# Calculated electron affinity and minimum direct gap of films that contain oxygen

Listed here are 7 films that contain oxygen with their electron affinity and minimum direct gap. All values were calculated with PBEsol in the unnamed code.

| crystal | crystal structure | film | electron affinity (eV) | minimum direct gap (eV) |
|---|---|---|---|---|
| In2O3(11-20) | R-3c | 11.0 Å | 6.05 | 0.623 |
| LaTaSiGeO8(100) | I-4m2 | 10.4 Å | 4.35 | 2.640 |
| GaBiTeO6(11-20) | P312 | 7.8 Å | 5.17 | 1.975 |
| SiGeO4(010) | Cmmm | 9.2 Å | 5.48 | 2.086 |
| LaYO3(10-10) | R32 | 6.9 Å | 1.61 | 2.826 |
| SbPO4(010) | P2_1/m | 14.6 Å | 3.15 | 3.798 |
| BaMoO4(001) | I4_1/a | 6.3 Å | 2.78 | 3.975 |

Crystals with a larger electron affinity mostly have a smaller minimum direct gap. For SiGeO4(010) and GaBiTeO6(11-20), the tendency is reversed. Although SiGeO4(010) has the larger electron affinity (5.48 eV against 5.17 eV), its minimum direct gap of 2.086 eV is larger than that of GaBiTeO6(11-20), 1.975 eV.